## Effective hole mass, formation energy and minimum direct gap: results for crystals of space group Pm

Here are the calculated effective hole mass, formation energy and minimum direct gap of 7 crystals of space group Pm. Method: PBE, run in ABINIT 10.8.3. Mean atomic masses come from the formulas, not from the calculations.

| crystal | hole mass (mₑ) | formation energy (eV/atom) | minimum direct gap (eV) | mean atomic mass (u) |
|---|---|---|---|---|
| Al3GaP2N2 | 0.44 | -0.6880 | 0.76 | 30.08 |
| Y3Sc4GaN8 | 0.43 | -1.5368 | 0.39 | 39.27 |
| AlGa3In4N8 | 0.22 | -0.2262 | 0.44 | 50.47 |
| Al2GaBN4 | 0.61 | -0.9228 | 3.22 | 23.82 |
| Al3BP2N2 | 0.42 | -0.6667 | 0.76 | 22.71 |
| Sc5Al3N8 | 0.44 | -1.5894 | 0.49 | 26.11 |
| Al3GaO6 | 0.78 | -2.5548 | 3.19 | 24.67 |

The mean atomic mass and the minimum direct gap mostly run against each other: a higher mean atomic mass usually means a smaller minimum direct gap. Al3GaO6 and Al3BP2N2 break the trend. With 24.67 u, the mean atomic mass of Al3GaO6 is higher than the 22.71 u of Al3BP2N2. The minimum direct gap of Al3GaO6 is larger, though: 3.19 eV against 0.76 eV.

Some of these crystals exist only on paper. The calculations do not show whether they can all be made.